## Table of mean nearest-neighbour distance and density for crystals that contain carbon

The mean nearest-neighbour distance and density given here for 10 crystals that contain carbon are calculated values (SevenNet-l3i5, SevenNet 0.13.0). The column of mean atomic masses follows from the formulas and requires no calculation of the crystals.

| crystal | mean nearest-neighbour distance (Å) | mean atomic mass (u) | density (g/cm³) |
|---|---|---|---|
| LiCuB2C2 (P-3m1) | 1.84 | 19 | 4.159 |
| ZrAl5C6 (C2/m) | 2.11 | 25 | 3.901 |
| Zr2Ti2C3N (R-3m) | 2.23 | 41 | 5.901 |
| Zr2CS (P6_3/mmc) | 2.42 | 57 | 6.019 |
| Ge3C (P2/m) | 2.05 | 57 | 5.182 |
| TiTaNbC3 (Imm2) | 2.21 | 60 | 9.027 |
| ZrTaC2 (P-6m2) | 2.32 | 74 | 9.672 |
| Ta2NbCN2 (Cm) | 2.10 | 82 | 11.492 |
| HfC (zinc blende) | 2.18 | 95 | 9.868 |
| Ta3AlC2 (P6_3/mmc) | 2.31 | 99 | 12.237 |

In general, the density is higher where the mean atomic mass is higher. Compared with LiCuB2C2, ZrAl5C6 has a higher mean atomic mass (25 u against 19 u) and nevertheless a lower density (3.901 g/cm³ against 4.159 g/cm³). Since density is mean atomic mass over volume per atom, ZrAl5C6 is less dense than LiCuB2C2 despite its heavier atoms: they take up more room (10.579 Å³ against 7.727 Å³). Averaged over the 4 crystals that contain tantalum, the density is 10.607 g/cm³, while the other crystals give a mean of 5.838 g/cm³.